## Band gaps across crystals that contain selenium

This table holds band gaps for 8 crystals that contain selenium. The values come from r2SCAN calculations in VASP. All calculations use structures relaxed earlier with PBE. The mean atomic mass is not a calculated result but follows from the formula.

```
crystal,structure,band gap (eV),mean atomic mass (u)
BaSeS,Cc,1.38,82.79
Cd3PbTe2Se2,R3m,0.00,119.70
CdSnTeSe,P4/mmm,0.00,109.42
Cd3HgSe2S2,Pm,0.72,94.99
TlBiTeSe,P4/mmm,0.00,154.98
CsSb2Se6,Fd-3m,0.00,94.47
LiCrSeS,R3m,1.22,42.49
Cd5Se2S3,R3m,1.08,81.62
```

As a rule, a larger band gap goes with a lower mean atomic mass in this table. BaSeS runs against this: its band gap is larger than that of LiCrSeS (1.38 eV against 1.22 eV), but its mean atomic mass is higher (82.79 u against 42.49 u).